## Calculated maximum atomic spin moment, maximum shift of a host atom and outward shift of the neighbours of antimony vacancies

The table below lists the maximum atomic spin moment, maximum shift of a host atom and outward shift of the neighbours of 6 antimony vacancies. All values were calculated with PBEsol in Quantum ESPRESSO 7.5.

```
crystal   crystal structure                        defect  max. spin moment of an atom (μB)  max. shift of a host atom (Å)  mean outward shift of neighbours (Å)
Al3SbAsP               P3m1  Sb vacancy, cell of 23 atoms                               0.1                          0.480                                -0.249
BaSb2O6               P-31m  Sb vacancy, cell of 26 atoms                               0.6                          0.274                                 0.186
Na3SbO3               I-43m  Sb vacancy, cell of 27 atoms                               0.7                          0.271                                 0.270
MgSb2O6            P4_2/mnm  Sb vacancy, cell of 35 atoms                               0.7                          0.108                                 0.077
MnNi2Sb             Heusler  Sb vacancy, cell of 31 atoms                               3.6                          0.214                                -0.214
MnNiSb         half-Heusler  Sb vacancy, cell of 23 atoms                               3.6                          0.035                                 0.014
```

It is useful to divide the table into two groups. For the 3 crystals that contain oxygen, the mean maximum atomic spin moment is 0.7 μB. For the other crystals it is 2.4 μB. When we compare maximum atomic spin moment and maximum shift of a host atom, we find that they tend to move in opposite directions: a larger maximum atomic spin moment mostly goes with a smaller maximum shift of a host atom. Not every crystal fits this picture. For the Sb vacancy in MnNi2Sb the maximum atomic spin moment is 3.6 μB, which is larger than the 0.7 μB of the Sb vacancy in MgSb2O6, but for the Sb vacancy in MgSb2O6 the maximum shift of a host atom is 0.108 Å, and that of the Sb vacancy in MnNi2Sb, 0.214 Å, is larger.